## Electron affinity, band gap and mean nearest-neighbour distance for films with (101) faces that contain oxygen

Covered here: 9 films with (101) faces that contain oxygen, each with its electron affinity, band gap and mean nearest-neighbour distance as calculated by PBEsol in the unnamed code.

```
crystal        crystal structure                     film  electron affinity (eV)  band gap (eV)  mean nearest-neighbour distance (Å)
HfGeO4(101)               I4_1/a                    8.8 Å                    2.93          3.319                               1.8217
LaNbO4(101)               I4_1/a                   14.6 Å                    1.28          4.041                               1.9512
CaWO4(101)                I4_1/a                   14.2 Å                    2.00          4.175                               1.8818
Zr5Se2O8(101)                  –  15 Å, Se at the surface                    4.69          1.255                               2.1829
BiVO4(101)                I4_1/a                    9.3 Å                    3.60          2.478                               1.7952
ZrSiO4(101)               I4_1/a                   12.9 Å                    2.26          3.622                               1.7228
ScVO4(101)                I4_1/a                    8.8 Å                    3.89          2.653                               1.7722
CaMoO4(101)               I4_1/a                    9.5 Å                    2.50          3.674                               1.8622
MgTaNbO6(101)            P-42_1m                    8.4 Å                    4.87          2.859                               1.8981
```

Zr5Se2O8(101) has the largest mean nearest-neighbour distance in the table, at 2.1829 Å, and ZrSiO4(101) the smallest, at 1.7228 Å. Here, mean nearest-neighbour distance and electron affinity show no consistent connection. Close in mean nearest-neighbour distance, at 1.8818 Å and 1.8981 Å, the crystals CaWO4(101) and MgTaNbO6(101) still differ markedly in electron affinity, with 2.00 eV and 4.87 eV.